### Defect formation energy and maximum shift of a host atom for a set of hydrogen interstitials

The table below gives defect formation energy and maximum shift of a host atom for 7 hydrogen interstitials, calculated with SevenNet-0 using SevenNet 0.13.0.

| crystal | crystal structure | defect | defect formation energy (eV) | max. shift of a host atom (Å) |
|---|---|---|---|---|
| Ge2Sn | P3m1 | H interstitial, cell of 25 atoms | 0.60 | 0.5 |
| ZrCoSb | half-Heusler | H interstitial, cell of 25 atoms | 0.38 | 0.2 |
| Al2Ir | P4/mmm | H interstitial, cell of 25 atoms | 0.15 | 0.2 |
| WMo | Cmmm | H interstitial, cell of 33 atoms | 0.13 | 0.1 |
| Ta | bcc | H interstitial, cell of 33 atoms | −0.43 | 0.1 |
| Ti | hcp | H interstitial, +2.4% biaxial strain in the (0001) plane, cell of 37 atoms | −1.00 | 0.1 |
| Ni | fcc | H interstitial, cell of 28 atoms | −0.07 | 0.0 |

Across the table, a larger maximum shift of a host atom tends to go with a higher defect formation energy. The H interstitial in Ti and the H interstitial in Ni go against this tendency. The H interstitial in Ti has the larger maximum shift of a host atom of the two (0.1 Å against 0.0 Å), yet its defect formation energy (−1.00 eV) is lower than that of the H interstitial in Ni (−0.07 eV). The H interstitial in Ge2Sn has the highest defect formation energy in the table, at 0.60 eV. The lowest defect formation energy belongs to the H interstitial in Ti, at −1.00 eV.

Keep in mind that the defects are neutral and that their energies refer to exchange of atoms with the pure elements.